The substitution energy and maximum atomic spin moment of 12 point defects in crystals that contain oxygen are given below. These values come from calculations with PBEsol in VASP 6.6.1.

```
crystal    crystal structure                                                             defect  substitution energy (eV)  max. spin moment of an atom (μB)
GeC3O8                    C2                                         Ga-doped, cell of 24 atoms                      -1.5                             0.144
CaAl2O4               P2_1/m                                         Ti-doped, cell of 56 atoms                       1.5                             0.745
AlInO3                   R3c                                         Pb-doped, cell of 40 atoms                       2.4                             0.229
NbFeO4                  Cmmm  Cl-doped, +2% biaxial strain in the (001) plane, cell of 24 atoms                       1.7                             3.871
AlFeBi2O6                 R3                                         Ti-doped, cell of 40 atoms                      -3.4                             3.895
ZrO2                P4_2/nmc                                         Mn-doped, cell of 24 atoms                       6.5                             2.747
TiMnO3                   R-3                                          V-doped, cell of 40 atoms                       2.3                             4.222
LaScTa2O8                 Cm                                          N-doped, cell of 24 atoms                       5.1                             0.463
SiGeN2O                 P2_1                                         Ga-doped, cell of 30 atoms                       4.2                             0.138
MgAl2O4                  R3m                                         Si-doped, cell of 28 atoms                       3.8                             0.288
Fe2CuO4               spinel                                         Na-doped, cell of 28 atoms                      -1.4                             1.345
SiGeSn2O8                 C2                                         Sb-doped, cell of 24 atoms                       1.3                             0.213
```

- Of all the crystals, Mn-doped ZrO2 has the highest substitution energy, with 6.5 eV. At the other end stands Ti-doped AlFeBi2O6, with -3.4 eV.
- Plotting the substitution energy against the maximum atomic spin moment would give a scattered picture. In this table the two show no clear connection.
- The mean substitution energy depends on the group. It is -1.0 eV for the 3 crystals that contain iron. It is 2.8 eV for those that do not.

All defects here carry no charge. The energies refer to exchange of atoms with the pure elements.